Survey of c-axis Drude plasma energy and formation energy across crystals of two elements

We consider 6 crystals of two elements. Their c-axis Drude plasma energy and formation energy were computed in VASP at the PBEsol level and are listed below.

```
crystal  structure  c-axis Drude plasma energy (eV)  formation energy (eV/atom)
RhRu5        P-6m2                            7.448                     -0.0013
Al4Ag       I4/mmm                            7.409                     -0.0315
Ru3Mo        P-6m2                            6.474                      0.0436
Mg2Sn     P6_3/mmc                            6.244                     -0.1584
NaBi        P4/mmm                            3.223                     -0.3143
TiAu2       I4/mmm                            1.787                     -0.4877
```

Among these crystals, the formation energy of Ru3Mo is highest, namely 0.0436 eV/atom. That of TiAu2 is lowest, namely -0.4877 eV/atom. On the whole, the c-axis Drude plasma energy is higher where the formation energy is higher. This is a tendency, not a law. Not every pair follows this. Ru3Mo has a formation energy of 0.0436 eV/atom, and RhRu5 one of -0.0013 eV/atom. The c-axis Drude plasma energy of Ru3Mo is lower, however, at 6.474 eV compared with 7.448 eV.